Here are 8 crystals that contain cobalt. The maximum atomic spin moment and longitudinal speed of sound in each row come from PBEsol calculations run in the unnamed code.

```
crystal         structure  max. spin moment of an atom (μB)  longitudinal speed of sound (km/s)
FeCoRuGe             P3m1                             2.907                                 5.9
FeCoNi4Pt3             Cm                             2.875                                 5.2
Al2InFe3Co6          Immm                             2.784                                 6.3
MnCoOsSi            F-43m                             2.749                                 6.0
Hf3VCo4             Im-3m                             1.513                                 4.7
Co2B         antifluorite                             0.666                                 6.7
LuCoRh               Imma                             0.664                                 4.3
Al4Co3Ni            Im-3m                             0.247                                 6.9
```

Knowing the longitudinal speed of sound of a crystal in this table tells us little about its maximum atomic spin moment. The longitudinal speed of sound ranges from 4.3 km/s for LuCoRh up to 6.9 km/s for Al4Co3Ni.